Crystals of two elements compared by Fermi velocities

For 12 crystals of two elements the table gives Fermi velocities. The numbers were calculated with LDA, run in Quantum ESPRESSO 7.5. The crystal structures were relaxed beforehand with PBEsol, a different method from the one used here. No calculation is needed for the mean atomic mass, since the formula fixes it.

| crystal | mean Fermi velocity (×10⁵ m/s) | mean atomic mass (u) |
|---|---|---|
| TiTa (R-3m) | 4.2 | 114.4 |
| Ta2C (CdI2 type) | 4.4 | 124.6 |
| LiZn (Fd-3m) | 10.0 | 36.2 |
| NiSi (Pmmn) | 5.9 | 43.4 |
| Ti2Ag (I4/mmm) | 3.3 | 67.9 |
| TiCo (WC type) | 2.3 | 53.4 |
| CrAs (NiAs type) | 3.1 | 63.5 |
| NbW2 (Fmmm) | 8.4 | 153.5 |
| ZrN (rock salt) | 10.3 | 52.6 |
| TiSi (I-4m2) | 3.9 | 38.0 |
| MnCo2 (CdI2 type) | 2.8 | 57.6 |
| NbZn3 (Cu3Au type) | 5.5 | 72.3 |

Looking at Fermi velocity, the range runs from 2.3 ×10⁵ m/s for TiCo up to 10.3 ×10⁵ m/s for ZrN. There is no clear pattern between mean atomic mass and Fermi velocity across these crystals.